Computed formation energy, elastic constant C12 and shear modulus for crystals that contain oxygen

The table below lists the formation energy, elastic constant C12 and shear modulus of 17 crystals that contain oxygen, calculated with MACE-MPA-0 in MACE.

```
crystal       structure  formation energy (eV/atom)  C12 (GPa)  shear modulus (GPa)
Mg2ScAl3O8         R-3m                      -3.165        115                88.12
LuScAl2O6         Fm-3m                      -3.155        109               136.34
TaAlO4            I-4m2                      -3.043        122                72.39
ThGeO4         I4_1/amd                      -2.964         58                54.55
Sc3Zn2GaO8         R-3m                      -2.756        118                70.01
TiNbO4             R-3m                      -2.692        162                61.13
NaLu2AgO4         I-4m2                      -2.683        116                52.78
Sc2Al3In3O12         R3                      -2.683        148                82.25
Sc2CuAgO4         P-6m2                      -2.461         65                36.45
Ba3ZrPb2O9        P-3m1                      -2.358         75                62.67
Mg5Cd2O7           R-3m                      -2.312         86                79.26
Ba2SnPbO6         Fm-3m                      -2.074         68                67.35
SrPbO2           P4/mmm                      -1.988         55                40.13
Na2TeO3             P-3                      -1.611         25                16.00
Ba3PbO            Pm-3m                      -1.404         21                20.26
Cd2SnO4          spinel                      -1.373         94                33.86
SnSO              P2_13                      -0.896         70                10.42
```

The table shows a tendency for the shear modulus to be lower in crystals whose formation energy is higher. Mg5Cd2O7 and ThGeO4 run against this tendency. Mg5Cd2O7 has the higher formation energy of the two (-2.312 eV/atom and -2.964 eV/atom), while its shear modulus is higher (79.26 GPa and 54.55 GPa). Averaged over the 3 crystals that contain tin, the formation energy is -1.448 eV/atom. For the remaining crystals the mean is -2.520 eV/atom.